# Density and net spin moment per atom of crystals that contain iron

We calculate the density and net spin moment per atom of 17 crystals that contain iron. We use PBE and run the calculations in GPAW. The table below shows the results.

```
crystal            density (g/cm³)  net moment per atom (μB)
FeNiO2 (C2/m)                  6.3                       0.0
AlFe2W (I4/mmm)               10.5                       0.0
Li6FeCl8 (Fm-3m)               2.3                       0.3
FeCoB2 (Pmn2_1)                7.1                       0.3
AlFe (CsCl type)               5.7                       0.4
ZnFe2B2 (Cmmm)                 7.1                       0.4
K2FeCuF6 (P4/mmm)              3.5                       0.5
Ga2Fe3Co3C (P4mm)              8.1                       0.8
Fe5CuSe6 (R-3)                 7.0                       0.8
FeBC (P-6m2)                   5.5                       0.9
Fe2P (P4/nmm)                  6.9                       0.9
FeMo (CsCl type)               9.2                       1.0
FeNi2Pt (P4mm)                12.2                       1.1
AlFeCo2 (Heusler)              7.2                       1.2
Fe4C (P-43m)                   6.8                       1.7
MnFeNi2 (Pmmm)                 8.0                       1.9
MnFeO2 (I4_1/amd)              5.7                       2.1
```

Compare the net spin moment per atom with the density. No clear trend links them in this set.